### Band gap, surface energy and work function of films with (11-20) faces

The table below holds calculated values of band gap, surface energy and work function for 8 films with (11-20) faces. All of them come from PBEsol runs in CP2K.

| crystal | crystal structure | film | band gap (eV) | surface energy (J/m²) | work function (eV) |
|---|---|---|---|---|---|
| CuAuSn2(11-20) | P-6m2 | 4.2 Å | 0.0 | 0.78 | 4.5 |
| ScNbC2(11-20) | R-3m | 6.4 Å | 0.0 | 3.13 | 3.5 |
| ZrNb3C2N2(11-20) | P3m1 | 6.1 Å | 0.0 | 3.15 | 3.8 |
| Al6CoCu2Ag(11-20) | P3m1 | 6.2 Å | 0.0 | 1.38 | 4.6 |
| ZrWC2(11-20) | P-6m2 | 7.7 Å | 0.0 | 3.64 | 3.9 |
| RuMo(11-20) | WC type | 4.1 Å | 0.0 | 3.03 | 4.3 |
| HfTiN2(11-20) | P-6m2 | 7.6 Å | 0.0 | 3.00 | 3.8 |
| NbSiC2(11-20) | R3m | 4.8 Å | 0.0 | 2.04 | 4.4 |

In most pairs of crystals, the one with the larger work function has the lower surface energy. Compare ZrWC2(11-20) with ScNbC2(11-20): ZrWC2(11-20) has the larger work function (3.9 eV versus 3.5 eV) but the higher surface energy (3.64 J/m² versus 3.13 J/m²). Of the crystals, 4 contain carbon. Their mean surface energy is 2.99 J/m², compared with 2.05 J/m² for the rest. Of all entries, ZrWC2(11-20) reaches the highest surface energy (3.64 J/m²), while CuAuSn2(11-20) stays at the lowest (0.78 J/m²).